Using the unnamed code and r2SCAN, we determined the product of resistivity and mean free path and minimum optical phonon frequency of 15 crystals of space group P4/mmm. The table summarizes these results.

| crystal | resistivity × mean free path (×10⁻¹⁶ Ω m²) | min. optical phonon at Γ (cm⁻¹) |
|---|---|---|
| NiCu | 6.52 | 196.7 |
| AlCo2W | 13.28 | 154.9 |
| NbNi2Rh | 34.14 | 147.1 |
| TiAlW2 | 10.18 | 131.5 |
| TaCo2Ir | 11.72 | 128.9 |
| AuPd | 9.70 | 121.3 |
| Ta2IrW | 10.77 | 109.8 |
| TaAl4W | 10.04 | 109.1 |
| Ta2CuW | 9.49 | 98.4 |
| Ta3Nb | 4.36 | 97.8 |
| TiAgIr2 | 10.18 | 91.1 |
| ZrTaGe2 | 13.97 | 80.6 |
| Ta3GaRu2 | 13.61 | 65.0 |
| La2CuPd | 11.42 | 47.5 |
| Cu2AgIr | 7.74 | 29.3 |

The values gave no indication of a clear link between the minimum optical phonon frequency and the product of resistivity and mean free path. Among these crystals, the product of resistivity and mean free path was largest for NbNi2Rh, with 34.14 ×10⁻¹⁶ Ω m², and smallest for Ta3Nb, with 4.36 ×10⁻¹⁶ Ω m².